This section treats 6 iridium-doped crystals that contain cobalt. The table gives their distance to the site's neighbours, substitution energy and change in volume per atom, each computed with r2SCAN+rVV10 in the unnamed code.

```
crystal,crystal structure,defect,mean distance to neighbours (Å),substitution energy (eV),change in volume (%)
Hf4Co7Ge6,Im-3m,"Ir-doped, cell of 34 atoms",2.531,-1.073,1.0
La2MgCoO6,R-3,"Ir-doped, cell of 40 atoms",1.936,0.939,1.9
AlFeCo2,Heusler,"Ir-doped, cell of 32 atoms",2.512,-0.519,1.6
Co,hcp,"Ir-doped, cell of 36 atoms",2.512,0.009,1.4
CoSi2,fluorite,"Ir-doped, cell of 24 atoms",2.425,-0.093,2.6
TiCo2,cubic Laves,"Ir-doped, cell of 24 atoms",2.405,-0.725,2.1
```

- Ir-doped CoSi2 shows the largest change in volume per atom in the table (2.6 %), while Ir-doped Hf4Co7Ge6 shows the smallest (1.0 %).
- The distance to the site's neighbours and the change in volume per atom largely run against each other: where the distance to the site's neighbours is larger, the change in volume per atom is usually smaller.
- Ir-doped CoSi2 and Ir-doped La2MgCoO6 depart from the trend. With a distance to the site's neighbours of 2.425 Å, Ir-doped CoSi2 exceeds Ir-doped La2MgCoO6 (1.936 Å), yet the change in volume per atom of Ir-doped CoSi2, 2.6 %, is larger than that of Ir-doped La2MgCoO6, 1.9 %.

The defect energies refer to neutral defects, with atoms exchanged against the pure elements.